Calculated values only: mean nearest-neighbour distance and density of 14 crystals with the rock-salt structure, obtained with GPAW 26.7.0 at the WC level.

| crystal | mean nearest-neighbour distance (Å) | density (g/cm³) |
|---|---|---|
| CdS | 2.70 | 6.1 |
| AuSn | 2.82 | 11.6 |
| YN | 2.43 | 6.0 |
| CdSe | 2.81 | 7.1 |
| BaSe | 3.28 | 5.1 |
| SnTe | 3.14 | 6.6 |
| MnN | 2.03 | 6.8 |
| InN | 2.32 | 8.5 |
| YS | 2.73 | 4.9 |
| NbP | 2.52 | 6.5 |
| SnSe | 2.97 | 6.3 |
| PbSe | 3.05 | 8.4 |
| NbAs | 2.61 | 7.8 |
| InAs | 2.83 | 7.0 |

For these entries, mean nearest-neighbour distance and density appear unrelated. Similar mean nearest-neighbour distance, different density: AuSn has 2.82 Å and 11.6 g/cm³, InAs has 2.83 Å and 7.0 g/cm³.